## Results for crystals that contain phosphorus: mean nearest-neighbour distance, density of states near the Fermi level and Fermi velocity

The table lists the mean nearest-neighbour distance, density of states near the Fermi level and Fermi velocity of 11 crystals that contain phosphorus, which we calculate with PBE in VASP.

| crystal | structure | mean nearest-neighbour distance (Å) | DOS within 0.2 eV of the Fermi level (states/eV per atom) | mean Fermi velocity (×10⁵ m/s) |
|---|---|---|---|---|
| SrCdP | P-6m2 | 2.869 | 0.60 | 4.68 |
| Nb2PC | P3m1 | 2.167 | 0.63 | 3.68 |
| HfMoP2 | P-3m1 | 2.521 | 0.41 | 3.86 |
| PrP | rock salt | 2.929 | 3.10 | 0.37 |
| Ni2PI | R-3m | 2.440 | 0.76 | 3.50 |
| CdRuAsP | R3m | 2.357 | 0.71 | 4.16 |
| ZrWPBr | Pmm2 | 2.613 | 0.33 | 4.92 |
| SrInP | P-6m2 | 2.963 | 0.41 | 5.36 |
| Cd2PI | R-3m | 2.858 | 0.21 | 5.10 |
| Ru2P | antifluorite | 2.401 | 1.28 | 4.82 |
| Cu2PF | P-4m2 | 2.207 | 0.28 | 5.84 |

As a tendency, the table pairs a higher Fermi velocity with a lower density of states near the Fermi level. The tendency does not hold for Ru2P and Nb2PC. Although Ru2P has the higher Fermi velocity of the two, 4.82 ×10⁵ m/s against 3.68 ×10⁵ m/s, its density of states near the Fermi level of 1.28 states/eV per atom is higher than the 0.63 states/eV per atom of Nb2PC. The density of states near the Fermi level ranges from 0.21 states/eV per atom for Cd2PI to 3.10 states/eV per atom for PrP.